With PBEsol in VASP, the density of states near the Fermi level, heat capacity at 300 K and Grüneisen parameter were calculated for 8 crystals that contain thallium. The results are listed in the table.

| crystal | structure | DOS within 0.2 eV of the Fermi level (states/eV per atom) | isobaric heat capacity at 300 K (J/(K·mol of atoms)) | Grüneisen parameter at 300 K |
|---|---|---|---|---|
| CaTl3 | Cu3Au type | 0.5 | 26.3 | 2.1 |
| MgTl | CsCl type | 0.4 | 25.9 | 2.0 |
| LiTl | CsCl type | 0.3 | 24.8 | 1.7 |
| TlNi2S2 | I4/mmm | 0.9 | 24.6 | 1.6 |
| LiTlGe | half-Heusler | 0.1 | 24.4 | 1.4 |
| Ca3TlN | Pm-3m | 0.7 | 24.1 | 1.4 |
| Li2MgTl | Heusler | 0.3 | 23.9 | 1.6 |
| Lu3TlC | Pm-3m | 0.1 | 23.2 | 1.3 |

On the whole, the Grüneisen parameter is larger in crystals whose heat capacity at 300 K is higher. The trend is not without exceptions. One exception is LiTlGe compared with Li2MgTl: LiTlGe has the higher heat capacity at 300 K of the two (24.4 J/(K·mol of atoms) against 23.9 J/(K·mol of atoms)), yet its Grüneisen parameter is smaller (1.4 against 1.6). At the top of the range in heat capacity at 300 K stands CaTl3, with 26.3 J/(K·mol of atoms). At the bottom stands Lu3TlC, with 23.2 J/(K·mol of atoms).